**Crystals of space group P3m1 and their volume per atom and effective electron mass**

Below, 12 crystals of space group P3m1 are compared by their volume per atom and effective electron mass. Every entry is a calculated result, obtained with SCAN in VASP.

| crystal | volume per atom (Å³) | electron mass (mₑ) |
|---|---|---|
| AlInAs2 | 25.4 | 0.1 |
| La2HSeSF | 19.6 | 0.4 |
| AlB2PN2 | 9.5 | 0.4 |
| YGaN2 | 14.8 | 0.2 |
| AlInP2 | 22.8 | 0.4 |
| Mg2PBr | 22.8 | 0.2 |
| InB2PN2 | 11.0 | 0.2 |
| LuYO3 | 13.0 | 0.8 |
| GaB2PN2 | 9.7 | 0.4 |
| In2BN3 | 12.3 | 0.1 |
| Al3SbAs2 | 24.9 | 0.3 |
| Ca2SbI | 39.1 | 0.7 |

The volume per atom ranges from 9.5 Å³ for AlB2PN2 to 39.1 Å³ for Ca2SbI. There is no discernible relation between the volume per atom and the effective electron mass in these data. The mean volume per atom is 11.5 Å³ for the 5 crystals that contain nitrogen. It is 23.9 Å³ for all other crystals in the table.